Using PBEsol in VASP, the density and volume per atom were calculated for 13 crystals that contain platinum, and these values make up the table below. Unlike the other columns, the mean atomic mass was not calculated but taken from the formula of each crystal.

| crystal | density (g/cm³) | volume per atom (Å³) | mean atomic mass (u) |
|---|---|---|---|
| Ca4PtO6 (R-3c) | 5.40 | 12.625 | 41.0 |
| CsPtGe3 (I4mm) | 8.18 | 22.175 | 109.2 |
| Li2Pt (P6_3/mmc) | 8.80 | 13.143 | 69.7 |
| Pt3SnTe8 (C2/m) | 9.31 | 25.645 | 143.7 |
| NiPt2Te3 (C2/m) | 10.72 | 21.475 | 138.6 |
| PdPtSiGe (Pmc2_1) | 10.87 | 15.365 | 100.6 |
| TaPt2Si3 (Pmc2_1) | 12.04 | 15.070 | 109.2 |
| Ni3PdPt2Si2 (Pm) | 12.14 | 12.463 | 91.1 |
| Co2PdPt (C2/m) | 13.50 | 12.894 | 104.8 |
| YbPd3Pt2 (Cmmm) | 14.12 | 17.294 | 147.1 |
| Ni2Pt (Immm) | 14.31 | 12.082 | 104.2 |
| Ni3Pt3Sn2 (P-4m2) | 14.41 | 14.387 | 124.8 |
| Pt3Ru5 (P-6m2) | 16.18 | 13.995 | 136.3 |

In most cases, the crystals with a larger volume per atom are also the ones whose mean atomic mass is higher, so the two properties tend to rise together. Li2Pt does not follow this trend, however: its volume per atom is larger than that of Ni2Pt (13.143 Å³ against 12.082 Å³), yet its mean atomic mass, 69.7 u, is lower than the 104.2 u of Ni2Pt. Likewise, when PdPtSiGe is compared with Pt3Ru5, the volume per atom is larger for PdPtSiGe (15.365 Å³ rather than 13.995 Å³), and yet its mean atomic mass is lower (100.6 u rather than 136.3 u). Of all the crystals in the table, Pt3SnTe8 has the largest volume per atom at 25.645 Å³, while Ni2Pt has the smallest volume per atom at 12.082 Å³. In terms of volume per atom, Ca4PtO6 and Ni3PdPt2Si2 are almost the same (12.625 Å³ against 12.463 Å³), whereas their mean atomic mass is clearly different (41.0 u against 91.1 u).